Calculated density of states near the Fermi level, density and lattice parameter a of crystals of space group P-6m2 that contain phosphorus

I calculated density of states near the Fermi level, density and lattice parameter a for 10 crystals of space group P-6m2 that contain phosphorus with PBEsol, using SIESTA. The results are collected in the table below.

| crystal | DOS within 0.2 eV of the Fermi level (states/eV per atom) | density (g/cm³) | a (Å) |
|---|---|---|---|
| CaPbP | 0.424 | 5.9 | 4.780 |
| LaPbP | 0.488 | 7.9 | 4.797 |
| BaPbP | 0.379 | 6.7 | 4.898 |
| Cd2Cu2AsP | 0.221 | 7.3 | 4.030 |
| ZnCdPF | 0.078 | 5.1 | 4.106 |
| Sr2Y2P2C | 0.218 | 3.8 | 4.138 |
| SrPbP | 0.367 | 6.3 | 4.840 |
| Ca2Cu2AsP | 0.117 | 4.6 | 4.088 |
| Mg2Cu2AsP | 0.084 | 4.8 | 4.010 |
| TiWPC | 0.396 | 9.3 | 3.160 |

The largest value of density of states near the Fermi level in this set, 0.488 states/eV per atom, is that of LaPbP. The smallest, 0.078 states/eV per atom, is that of ZnCdPF. Crystals with a higher density mostly have a higher density of states near the Fermi level as well. Cd2Cu2AsP and CaPbP are an exception. Cd2Cu2AsP has the higher density (7.3 g/cm³ against 5.9 g/cm³). Yet its density of states near the Fermi level is lower, at 0.221 states/eV per atom against 0.424 states/eV per atom. I record a further deviation for ZnCdPF relative to Sr2Y2P2C: the density of ZnCdPF (5.1 g/cm³) is higher than that of Sr2Y2P2C (3.8 g/cm³), whereas the density of states near the Fermi level of ZnCdPF (0.078 states/eV per atom) is lower than that of Sr2Y2P2C (0.218 states/eV per atom). I separated the 4 crystals that contain lead from the rest. Their mean density of states near the Fermi level is 0.414 states/eV per atom, that of the rest 0.186 states/eV per atom. The series CaPbP 0.424 states/eV per atom, SrPbP 0.367 states/eV per atom, BaPbP 0.379 states/eV per atom shows no steady trend of the density of states near the Fermi level down the group.